The table lists the defect formation energy and gap between filled and empty levels of 9 point defects in crystals that contain oxygen, calculated with PBE in Quantum ESPRESSO.

| crystal | crystal structure | defect | defect formation energy (eV) | gap between filled and empty levels (eV) |
|---|---|---|---|---|
| NaLiTa2O4 | P-3m1 | Na-on-Ta antisite, −0.8% biaxial strain in the (0001) plane, cell of 32 atoms | 2.8 | 0.000 |
| Y2O3 | P-3m1 | H interstitial, +1% biaxial strain in the (0001) plane, cell of 31 atoms | 2.5 | 0.000 |
| ZnO | zinc blende | F interstitial, cell of 33 atoms | 0.3 | 0.000 |
| GeSn3O8 | Cmmm | Sn vacancy (site 2 of 2), cell of 23 atoms | 10.9 | 0.000 |
| GaIn3O6 | R3 | In vacancy (site 3 of 3), cell of 39 atoms | 8.1 | 0.081 |
| LiAlW2O8 | P2 | Al interstitial, cell of 25 atoms | -0.8 | 0.105 |
| V2O5 | Pnma | V vacancy (5-fold site), cell of 27 atoms | 3.9 | 0.174 |
| SrTiO3 | cubic perovskite | H interstitial, cell of 41 atoms | 3.4 | 0.581 |
| Zr2HfTiO8 | P-42m | Hf-on-Zr antisite, cell of 24 atoms | -0.3 | 3.368 |

Compared crystal by crystal, defect formation energy and gap between filled and empty levels follow no recognizable pattern. All defects are treated as neutral. Their energies refer to exchange of atoms with the pure elements.